Lattice parameter a, Poisson's ratio, density and Young's modulus across crystals of space group Pm-3

Listed are 6 crystals of space group Pm-3 with their lattice parameter a, Poisson's ratio, density and Young's modulus, as calculated with r2SCAN in the unnamed plane-wave code.

```json
[
  {"crystal": "Ti6AlNi", "a (Å)": 5.008, "Poisson's ratio": 0.38, "density (g/cm³)": 4.9, "Young's modulus (GPa)": 93.8},
  {"crystal": "V6CoRh", "a (Å)": 4.686, "Poisson's ratio": 0.28, "density (g/cm³)": 7.5, "Young's modulus (GPa)": 298.6},
  {"crystal": "Nb6CoRh", "a (Å)": 5.104, "Poisson's ratio": 0.31, "density (g/cm³)": 9.0, "Young's modulus (GPa)": 237.3},
  {"crystal": "Nb6AlIr", "a (Å)": 5.161, "Poisson's ratio": 0.29, "density (g/cm³)": 9.4, "Young's modulus (GPa)": 246.9},
  {"crystal": "Nb6BiSb", "a (Å)": 5.318, "Poisson's ratio": 0.30, "density (g/cm³)": 9.8, "Young's modulus (GPa)": 204.7},
  {"crystal": "Ta6AlNi", "a (Å)": 5.121, "Poisson's ratio": 0.30, "density (g/cm³)": 14.5, "Young's modulus (GPa)": 233.4}
]
```

The Poisson's ratio and the Young's modulus largely run against each other: a higher Poisson's ratio usually comes with a lower Young's modulus. Against this tendency, Nb6CoRh has a higher Poisson's ratio than Nb6BiSb (0.31 against 0.30) and still a higher Young's modulus (237.3 GPa against 204.7 GPa). Ti6AlNi has the highest Poisson's ratio in the table, 0.38. The lowest Poisson's ratio, 0.28, belongs to V6CoRh.